Calculated elastic constant C44, elastic constant C33, maximum zone-centre phonon frequency without LO shift and elastic constant C12 of crystals of space group R3m that contain sulfur

The table below lists the elastic constant C44, elastic constant C33, maximum zone-centre phonon frequency without LO shift and elastic constant C12 of 18 crystals of space group R3m that contain sulfur. All values were calculated with PET-OMAD-S in UPET 0.3.1.

```json
[
  {"crystal": "CdHgTeS", "C44 (GPa)": 9.51, "C33 (GPa)": 81, "max. phonon at Γ, no LO shift (cm⁻¹)": 256, "C12 (GPa)": 35},
  {"crystal": "Hg2TeS", "C44 (GPa)": 9.60, "C33 (GPa)": 81, "max. phonon at Γ, no LO shift (cm⁻¹)": 238, "C12 (GPa)": 35},
  {"crystal": "Cu4TeSeS2", "C44 (GPa)": 11.79, "C33 (GPa)": 112, "max. phonon at Γ, no LO shift (cm⁻¹)": 338, "C12 (GPa)": 70},
  {"crystal": "Mg3Cd4Se5S2", "C44 (GPa)": 12.13, "C33 (GPa)": 81, "max. phonon at Γ, no LO shift (cm⁻¹)": 352, "C12 (GPa)": 42},
  {"crystal": "Cd4Te2SeS", "C44 (GPa)": 12.72, "C33 (GPa)": 77, "max. phonon at Γ, no LO shift (cm⁻¹)": 264, "C12 (GPa)": 35},
  {"crystal": "Mg3Zn4Se5S2", "C44 (GPa)": 15.99, "C33 (GPa)": 104, "max. phonon at Γ, no LO shift (cm⁻¹)": 371, "C12 (GPa)": 42},
  {"crystal": "MgZn2CdS4", "C44 (GPa)": 19.81, "C33 (GPa)": 115, "max. phonon at Γ, no LO shift (cm⁻¹)": 382, "C12 (GPa)": 50},
  {"crystal": "In2CS", "C44 (GPa)": 20.23, "C33 (GPa)": 127, "max. phonon at Γ, no LO shift (cm⁻¹)": 524, "C12 (GPa)": 53},
  {"crystal": "Zn4CdSe4S", "C44 (GPa)": 22.02, "C33 (GPa)": 116, "max. phonon at Γ, no LO shift (cm⁻¹)": 315, "C12 (GPa)": 43},
  {"crystal": "NaScTeS", "C44 (GPa)": 22.64, "C33 (GPa)": 69, "max. phonon at Γ, no LO shift (cm⁻¹)": 294, "C12 (GPa)": 22},
  {"crystal": "Zn4CdSeS4", "C44 (GPa)": 24.45, "C33 (GPa)": 135, "max. phonon at Γ, no LO shift (cm⁻¹)": 333, "C12 (GPa)": 52},
  {"crystal": "AlCdPS", "C44 (GPa)": 25.97, "C33 (GPa)": 137, "max. phonon at Γ, no LO shift (cm⁻¹)": 420, "C12 (GPa)": 49},
  {"crystal": "Hf4SeS7", "C44 (GPa)": 26.44, "C33 (GPa)": 93, "max. phonon at Γ, no LO shift (cm⁻¹)": 322, "C12 (GPa)": 25},
  {"crystal": "Ti4SeS7", "C44 (GPa)": 28.22, "C33 (GPa)": 101, "max. phonon at Γ, no LO shift (cm⁻¹)": 364, "C12 (GPa)": 31},
  {"crystal": "GeSnTeS", "C44 (GPa)": 35.47, "C33 (GPa)": 45, "max. phonon at Γ, no LO shift (cm⁻¹)": 202, "C12 (GPa)": 26},
  {"crystal": "ZnBeS2", "C44 (GPa)": 39.77, "C33 (GPa)": 174, "max. phonon at Γ, no LO shift (cm⁻¹)": 578, "C12 (GPa)": 53},
  {"crystal": "Sn2Pb5Se2S5", "C44 (GPa)": 44.92, "C33 (GPa)": 68, "max. phonon at Γ, no LO shift (cm⁻¹)": 218, "C12 (GPa)": 29},
  {"crystal": "Al2CS", "C44 (GPa)": 47.17, "C33 (GPa)": 178, "max. phonon at Γ, no LO shift (cm⁻¹)": 727, "C12 (GPa)": 65}
]
```

Crystals with a higher maximum zone-centre phonon frequency without LO shift tend to have a higher elastic constant C33 as well, though the trend has exceptions. Compare Mg3Cd4Se5S2 with Zn4CdSe4S. The maximum zone-centre phonon frequency without LO shift is 352 cm⁻¹ for Mg3Cd4Se5S2 and 315 cm⁻¹ for Zn4CdSe4S, so Mg3Cd4Se5S2 has the higher maximum zone-centre phonon frequency without LO shift. Even so, its elastic constant C33 is lower: 81 GPa against 116 GPa. There is also an exception in Mg3Zn4Se5S2 relative to Zn4CdSeS4. Its maximum zone-centre phonon frequency without LO shift of 371 cm⁻¹ is higher than the 333 cm⁻¹ of Zn4CdSeS4, but its elastic constant C33 of 104 GPa is lower than Zn4CdSeS4's 135 GPa. For the 6 entries that contain tellurium, the maximum zone-centre phonon frequency without LO shift averages 265 cm⁻¹. For all other entries the average is 409 cm⁻¹. Keep in mind that such calculations say nothing about whether each of these crystals can actually be made. Some are known only from calculations.